A table of surface energy and mean nearest-neighbour distance for films with (11-20) faces

The table below lists the surface energy and mean nearest-neighbour distance of 6 films with (11-20) faces. All values were calculated with r2SCAN+SOC in the unnamed plane-wave code.

```
crystal        crystal structure    film  surface energy (J/m²)  mean nearest-neighbour distance (Å)
MoP(11-20)               WC type   8.1 Å                    2.6                               2.4100
KYF4(11-20)                 R-3m   6.0 Å                    0.5                               2.2283
Si6GeC(11-20)                R3m   5.5 Å                    1.3                               2.1628
V6Mo(11-20)                  R-3  16.7 Å                    3.1                               2.5033
BaAgP(11-20)            P6_3/mmc   4.4 Å                    0.7                               2.6967
SrAlGe(11-20)              P-6m2   6.4 Å                    0.9                               2.7367
```

The mean nearest-neighbour distance spans a range from 2.1628 Å for Si6GeC(11-20) up to 2.7367 Å for SrAlGe(11-20). These are the smallest and largest values in the table. If we compare the mean nearest-neighbour distance with the surface energy, no clear pattern appears. Knowing one of them here does not tell us much about the other.